The following table gives calculated values for the Debye temperature and mean nearest-neighbour distance of 10 crystals that contain scandium. All values come from MACE-MPA-0 calculations performed in MACE.

```
crystal	structure	elastic Debye temperature (K)	mean nearest-neighbour distance (Å)
YSc2Sb3	Immm	288.40	2.959
ScTaSn2O6	Amm2	300.63	2.013
ScGaBi2O6	R3	321.15	2.071
ScIn3Cu4O8	C2/m	337.45	1.938
ScNbP2	Pmc2_1	433.44	2.558
Sc3BiO6	R-3	435.56	2.110
Sc2TiSnO7	Cm	467.72	1.927
ScZrAl6	Fm-3m	530.09	2.900
SrSc2ZrO6	Pmc2_1	544.91	2.127
ScGaN2	R-3m	619.24	2.180
```

In these data the mean nearest-neighbour distance shows no consistent dependence on the Debye temperature. At the upper end of the range of Debye temperatures stands ScGaN2 with 619.24 K, and at the lower end YSc2Sb3 with 288.40 K.